### Calculated mean nearest-neighbour distance and band gap: crystals that contain nitrogen

Here 8 crystals that contain nitrogen are listed with mean nearest-neighbour distance and band gap. These values were calculated in SIESTA with revPBE.

```
crystal,structure,mean nearest-neighbour distance (Å),band gap (eV)
HfN,wurtzite,2.1356,0.00
Sc3GaN4,P-6m2,2.1269,1.13
ZnInSiN3,Cc,1.8758,1.52
ScGaN2,P3m1,2.0250,2.08
TiWCN,R3m,2.1464,0.00
Zr3Hf2N5,Immm,2.2769,0.00
InPN2O,Cm,1.7507,1.95
AlIn4As2N3,R3m,2.2671,0.00
```

Where the band gap is larger, the mean nearest-neighbour distance is usually smaller. The tendency fails for ScGaN2 and ZnInSiN3. The band gap is 2.08 eV for ScGaN2 and 1.52 eV for ZnInSiN3. The mean nearest-neighbour distance is 2.0250 Å for ScGaN2 and 1.8758 Å for ZnInSiN3, so that of ScGaN2 is larger. The band gaps here come from revPBE. Such values are usually smaller than measured ones.